# Calculated density and mean nearest-neighbour distance for crystals that contain silicon

This entry holds the density and mean nearest-neighbour distance of 8 crystals that contain silicon, as calculated with PBE in GPAW 26.7.0. The mean atomic mass column comes from the formulas, not from the calculations.

| crystal | density (g/cm³) | mean atomic mass (u) | mean nearest-neighbour distance (Å) |
|---|---|---|---|
| SiSnSe4 (Cmmm) | 5.07 | 77 | 2.5455 |
| Mo5Si3 (I4/mcm) | 8.12 | 71 | 2.5190 |
| SiGe7 (P3m1) | 4.75 | 67 | 2.4655 |
| TiNiMo2Si4 (Pm) | 6.18 | 51 | 2.4282 |
| Ti2NiPtSi4 (Pm) | 6.43 | 58 | 2.4120 |
| VSi2B (R3m) | 3.90 | 29 | 2.2310 |
| TaSi5C6 (P31m) | 4.88 | 33 | 1.9051 |
| ZrTiSi2N4O2 (P1) | 3.19 | 28 | 1.7310 |

Mo5Si3 has the highest density here, at 8.12 g/cm³, and ZrTiSi2N4O2 the lowest, at 3.19 g/cm³. Crystals with a higher mean atomic mass tend to have a higher density as well, though not in every case. The tendency does not hold for SiSnSe4 and Ti2NiPtSi4. Although SiSnSe4 has the higher mean atomic mass, 77 u compared with 58 u, its density of 5.07 g/cm³ is lower than the 6.43 g/cm³ of Ti2NiPtSi4. The lower density of SiSnSe4 compared with Ti2NiPtSi4 is explained by volume alone. Each atom of SiSnSe4 occupies 25.250 Å³ on average, against 14.918 Å³ in Ti2NiPtSi4, and this outweighs its heavier atoms, because density is mean atomic mass over volume per atom. SiGe7 and TiNiMo2Si4 form another exception: SiGe7 has the higher mean atomic mass (67 u against 51 u), yet its density, 4.75 g/cm³, is lower than the 6.18 g/cm³ of TiNiMo2Si4. Density is mean atomic mass divided by volume per atom. The atoms of SiGe7 are heavier than those of TiNiMo2Si4, but they also occupy 23.448 Å³ each compared with 13.802 Å³. The larger volume per atom is therefore what makes SiGe7 the less dense crystal.